## Crystals that contain oxygen, density, formation energy and mean nearest-neighbour distance

The table lists density, formation energy and mean nearest-neighbour distance for 16 crystals that contain oxygen, all calculated with PBE in the unnamed plane-wave code.

```
crystal               density (g/cm³)  formation energy (eV/atom)  mean nearest-neighbour distance (Å)
TaAlO4 (P1)                     5.856                     -2.8323                                 1.83
Ta2NbPO10 (Amm2)                4.915                     -2.4820                                 1.76
KBe2BO3F2 (R32)                 2.280                     -2.8341                                 1.61
ZrGe3Sn2O9 (P-3m1)              5.369                     -1.4141                                 2.09
Ba2YNbO6 (P4/mmm)               5.895                     -2.9756                                 2.23
In3Cu5O4 (P2)                   5.798                     -0.4385                                 1.98
ZrHfGe2O8 (I-4)                 7.022                     -2.5253                                 1.85
TiIn3O6 (R3)                    6.336                     -1.8281                                 2.08
Zn2Al3GaO8 (Cm)                 4.724                     -2.2669                                 1.92
NaCa2Ta3O10 (P4/mmm)            5.771                     -2.8177                                 2.07
TaO2 (I4_1/a)                   9.922                     -2.5885                                 1.98
LiI3O8 (P-4)                    4.558                     -0.5574                                 1.88
Ta2SbAsO8 (Pnn2)                6.824                     -2.1698                                 1.92
LuSc3Al2Ga2O12 (R3)             5.405                     -2.9041                                 1.96
ZnCuO2 (C2/m)                   6.762                     -0.7969                                 2.13
MgSc2PbO6 (P-6m2)               5.386                     -2.3494                                 2.06
```

Of all entries, In3Cu5O4 shows the highest formation energy (-0.4385 eV/atom) and Ba2YNbO6 the lowest (-2.9756 eV/atom). Sorting by mean nearest-neighbour distance does not put the formation energy in any recognisable order. Although ZrGe3Sn2O9 and NaCa2Ta3O10 are close in mean nearest-neighbour distance, at 2.09 Å and 2.07 Å, their formation energies of -1.4141 eV/atom and -2.8177 eV/atom are well apart.

With PBE, expect slightly oversized volumes and hence slightly low densities.